Films with (10-10) faces: mean nearest-neighbour distance and surface energy

Below are the mean nearest-neighbour distance and surface energy of 12 films with (10-10) faces. They were calculated with MACE-MPA-0. The program was MACE.

| crystal | crystal structure | film | mean nearest-neighbour distance (Å) | surface energy (J/m²) |
|---|---|---|---|---|
| CdTe(10-10) | wurtzite | 12.1 Å | 2.83 | 0.154 |
| InTe(10-10) | NiAs type | 3.7 Å | 3.02 | 0.214 |
| PtTe2(10-10) | CdI2 type | 7.0 Å | 2.66 | 0.406 |
| Mg10CdPb(10-10) | P-62m | 4.8 Å | 3.12 | 0.679 |
| AgAu(10-10) | R-3m | 5.1 Å | 2.81 | 0.761 |
| HfSi(10-10) | NiAs type | 15.9 Å | 2.68 | 1.381 |
| AlN(10-10) | P6_3/mmc | 5.7 Å | 1.87 | 1.690 |
| CoRh(10-10) | NiAs type | 9.0 Å | 2.52 | 2.026 |
| Nb2AlC(10-10) | P6_3/mmc | 8.1 Å | 2.29 | 2.533 |
| TiCoSi(10-10) | P-62m | 5.2 Å | 2.39 | 2.655 |
| TaN(10-10) | P-62m | 10.5 Å | 2.00 | 2.669 |
| NbMo2(10-10) | P-3m1 | 11.6 Å | 2.65 | 2.977 |

In most cases, the crystal with the larger mean nearest-neighbour distance has the lower surface energy. Compare NbMo2(10-10) with AlN(10-10). The mean nearest-neighbour distance is larger for NbMo2(10-10) (2.65 Å against 1.87 Å). The surface energy is higher for NbMo2(10-10) (2.977 J/m² against 1.690 J/m²). This runs against the tendency.

The mean nearest-neighbour distance is almost equal for PtTe2(10-10) (2.66 Å) and NbMo2(10-10) (2.65 Å). The surface energy is not. It is 0.406 J/m² for PtTe2(10-10) and 2.977 J/m² for NbMo2(10-10). The largest mean nearest-neighbour distance belongs to Mg10CdPb(10-10). The smallest mean nearest-neighbour distance belongs to AlN(10-10).